This memo covers 6 lithium interstitials. Their defect formation energy and maximum gap near the Fermi level come from rVV10 calculations run in the unnamed code and are given in the table that follows.

| crystal | crystal structure | defect | defect formation energy (eV) | max. gap near the Fermi level (eV) |
|---|---|---|---|---|
| MgCl2 | CdI2 type | Li interstitial, +1% biaxial strain in the (0001) plane, cell of 28 atoms | 1.240 | 4.86 |
| MgO | rock salt | Li interstitial, cell of 55 atoms | 4.891 | 4.48 |
| SnS | Pnma | Li interstitial, cell of 33 atoms | −0.308 | 0.88 |
| WMoSe4 | P-6m2 | Li interstitial, cell of 25 atoms | −0.239 | 0.76 |
| GeBi2Te4 | R3m | Li interstitial, cell of 29 atoms | −0.750 | 0.36 |
| Ge3As2P | C2/m | Li interstitial, cell of 37 atoms | −0.511 | 0.22 |

Sorting by defect formation energy and by maximum gap near the Fermi level gives broadly similar orders, since crystals with a higher defect formation energy tend to have a larger maximum gap near the Fermi level. A counterexample: the Li interstitial in MgO (defect formation energy 4.891 eV, maximum gap near the Fermi level 4.48 eV) and the Li interstitial in MgCl2 (defect formation energy 1.240 eV, maximum gap near the Fermi level 4.86 eV). The defect formation energy of the Li interstitial in MgO is higher, yet its maximum gap near the Fermi level is smaller.